The table below holds mean nearest-neighbour distance and formation energy for 14 crystals that contain silicon. All values were calculated with PBEsol using VASP 6.6.1.

```
crystal,structure,mean nearest-neighbour distance (Å),formation energy (eV/atom)
MgAg2SiTe4,Ama2,2.633,-0.1280
ScSi,Cmcm,2.583,-0.9062
Ni2Pt4SiGe2,Amm2,2.400,-0.4855
Zr2SiN4,spinel,1.932,-1.2915
ZrTiV2Si4,Pm,2.462,-0.6289
TaNbSi3C5,P3m1,1.947,-0.0282
Mg6SiGeSn,Imm2,2.768,-0.2094
SiSb,WC type,3.078,0.5480
Hf2Si3GeN8,Cm,1.865,-0.9648
Co3SiSn3,Cm,2.395,-0.1840
ScHfCo4Si4,Cmmm,2.345,-0.8490
TiSi3O8,P3,1.634,-2.9118
Ti5AlSiC3,R3m,2.225,-0.8605
CoIrSi2,Pmn2_1,2.313,-0.6639
```

Crystals with a higher formation energy mostly have a larger mean nearest-neighbour distance as well. Exception: TaNbSi3C5 has the higher formation energy (−0.0282 eV/atom vs −0.9062 eV/atom for ScSi), but its mean nearest-neighbour distance is smaller (1.947 Å vs 2.583 Å).